Calculated degree of spin polarisation near the Fermi level, net spin moment per atom and density of states near the Fermi level for crystals of space group Cmmm that contain oxygen

Below, the degree of spin polarisation near the Fermi level, net spin moment per atom and density of states near the Fermi level are listed for 6 crystals of space group Cmmm that contain oxygen. These values were obtained from calculations with PBE in GPAW 26.7.0.

```
crystal  degree of spin polarisation (%)  net moment per atom (μB)  DOS within 0.2 eV of the Fermi level (states/eV per atom)
IrSnO4                               7.2                     0.088                                                        0.5
PtRuO4                              26.1                     0.088                                                        0.6
NbVO4                               84.1                     0.315                                                        0.6
CaMn2O3                             41.1                     1.143                                                        0.4
SrMn2O3                             28.2                     1.207                                                        0.4
BaMn2O3                             22.0                     1.228                                                        0.3
```

A tendency can be seen for the net spin moment per atom to be smaller where the density of states near the Fermi level is higher. Against this tendency, NbVO4 has a higher density of states near the Fermi level than IrSnO4 (0.6 states/eV per atom against 0.5 states/eV per atom) and still a larger net spin moment per atom (0.315 μB against 0.088 μB). When one element is exchanged for heavier members of the same group, as in CaMn2O3 1.143 μB, SrMn2O3 1.207 μB, BaMn2O3 1.228 μB, the net spin moment per atom rises at each step.